# Layer spacing, interlayer binding energy and mean nearest-neighbour distance in sheets that contain selenium

I ran PBE+D3(BJ) calculations in VASP on 14 sheets that contain selenium to get their layer spacing, interlayer binding energy and mean nearest-neighbour distance. The table gives the results.

<table>
<tr><th>crystal</th><th>form</th><th>layer spacing (Å)</th><th>binding energy of the two layers (J/m²)</th><th>mean nearest-neighbour distance (Å)</th></tr>
<tr><td>SiSeS</td><td>parallel, Se over S</td><td>6.50</td><td>0.24</td><td>2.3720</td></tr>
<tr><td>PtSeS</td><td>turned 180°, Se over Pt</td><td>5.24</td><td>0.49</td><td>2.4437</td></tr>
<tr><td>TiSeS</td><td>turned 180°, Se over S</td><td>6.33</td><td>0.35</td><td>2.4516</td></tr>
<tr><td>GaSe</td><td>parallel, Se over Se</td><td>8.59</td><td>0.20</td><td>2.4613</td></tr>
<tr><td>Pt2TeSe</td><td>turned 180°, Se over Pt</td><td>6.68</td><td>0.83</td><td>2.5284</td></tr>
<tr><td>TiTeSe</td><td>parallel, Se over Te</td><td>6.92</td><td>0.36</td><td>2.6093</td></tr>
<tr><td>ScGeSbSe4</td><td>turned 180°, Se over Se</td><td>13.38</td><td>0.26</td><td>2.6730</td></tr>
<tr><td>ZrTeSe</td><td>parallel, Te over a hollow</td><td>6.59</td><td>0.45</td><td>2.7667</td></tr>
<tr><td>SbAsTeSe2</td><td>turned 180°, Se over As</td><td>9.60</td><td>0.41</td><td>2.7728</td></tr>
<tr><td>Sc2Te2Se</td><td>turned 180°, Te over Se</td><td>10.35</td><td>0.27</td><td>2.7748</td></tr>
<tr><td>SnTeSe</td><td>turned 180°, Te over Se</td><td>7.17</td><td>0.22</td><td>2.8185</td></tr>
<tr><td>BiAsTeSe2</td><td>parallel, Te over Se</td><td>10.47</td><td>0.25</td><td>2.8320</td></tr>
<tr><td>ScSbTe2Se</td><td>parallel, Se over Sc</td><td>10.03</td><td>0.37</td><td>2.8465</td></tr>
<tr><td>Sb2Te2Se</td><td>turned 180°, Se over Sb</td><td>9.95</td><td>0.43</td><td>2.9497</td></tr>
</table>

On the whole, the mean nearest-neighbour distance is larger where the layer spacing is larger. An exception I find is GaSe, whose layer spacing (8.59 Å) is larger than that of ZrTeSe (6.59 Å) while its mean nearest-neighbour distance (2.4613 Å) is smaller than that of ZrTeSe (2.7667 Å). I see the same kind of exception for ScGeSbSe4 and SnTeSe. With 13.38 Å, ScGeSbSe4 has a larger layer spacing than SnTeSe with 7.17 Å, but its mean nearest-neighbour distance of 2.6730 Å is smaller than the 2.8185 Å of SnTeSe. In this set the layer spacing is smallest for PtSeS (5.24 Å) and largest for ScGeSbSe4 (13.38 Å). I get a mean layer spacing of 11.25 Å for the 3 crystals that contain scandium and 7.64 Å for the remaining ones.